Each of the 12 crystals that contain hafnium below is given with its formation energy and Debye temperature. These were calculated with PET-MAD-S 1.6 in UPET.

| crystal | formation energy (eV/atom) | elastic Debye temperature (K) |
|---|---|---|
| Ca3Zr2HfN6 (C2/m) | -1.81 | 658.1 |
| HfTiWMoSi4 (Pmm2) | -0.25 | 379.6 |
| LiHfGe (I4/mmm) | -0.60 | 343.7 |
| Hf2TiNbN4 (Imma) | -1.73 | 491.5 |
| Zr4HfCN4 (R3m) | -1.82 | 591.1 |
| Hf2MoN3 (P-3m1) | -1.40 | 418.5 |
| ZrHf5N6 (P-62m) | -1.92 | 540.1 |
| Hf2Ta3C5 (I4/mmm) | -0.89 | 487.2 |
| HfTiIr2Si4 (Pm) | -0.52 | 283.1 |
| Hf6C5 (C2/m) | -1.08 | 471.4 |
| HfTaNbN3 (I4mm) | -1.41 | 470.4 |
| Hf5C2N3 (R-3m) | -1.66 | 490.6 |

The formation energy is highest for HfTiWMoSi4 (-0.25 eV/atom) and lowest for ZrHf5N6 (-1.92 eV/atom). The formation energy and the Debye temperature tend to run opposite. A higher formation energy usually comes with a lower Debye temperature. Compare Ca3Zr2HfN6 and ZrHf5N6. The formation energy is higher for Ca3Zr2HfN6 (-1.81 eV/atom) than for ZrHf5N6 (-1.92 eV/atom). The Debye temperature is higher for Ca3Zr2HfN6 (658.1 K) than for ZrHf5N6 (540.1 K). Hf2Ta3C5 and Hf2MoN3 likewise do not follow the tendency. With -0.89 eV/atom, the formation energy of Hf2Ta3C5 is higher than the -1.40 eV/atom of Hf2MoN3. Its Debye temperature of 487.2 K is nonetheless higher than 418.5 K. The mean formation energy is -1.68 eV/atom for the 7 crystals that contain nitrogen and -0.67 eV/atom for the rest.